**Band gap, effective electron mass and effective hole mass calculated for sheets that contain sulfur**

The band gap, effective electron mass and effective hole mass of 7 sheets that contain sulfur are listed in the table below. All values were calculated at the r2SCAN level with VASP 6.6.1. Prior to these calculations, all structures were relaxed at the r2SCAN+D3(BJ) level.

\begin{tabular}{lrrrr}
\hline
crystal & form & band gap (eV) & electron mass (mₑ) & hole mass (mₑ) \\
\hline
W2Se3S & single layer & 1.7 & 0.345 & 0.4 \\
Hf3SeS5 & 2 layers & 1.4 & 0.449 & 0.3 \\
Mo2TeSe2S & 2 layers & 1.3 & 0.629 & 1.8 \\
ZrS2 & 5 layers & 1.3 & 0.545 & 2.8 \\
Bi2Te2S & single layer & 1.2 & 0.112 & 0.3 \\
BiSbS3 & 2 layers & 1.2 & 0.320 & 2.2 \\
ZrSeS & 2 layers & 1.0 & 0.482 & 0.2 \\
\hline
\end{tabular}

No consistent trend linking the effective hole mass to the effective electron mass can be identified from the values listed. Among the crystals considered, Mo2TeSe2S has the largest effective electron mass, at 0.629 mₑ, while the smallest effective electron mass, 0.112 mₑ, is obtained for Bi2Te2S.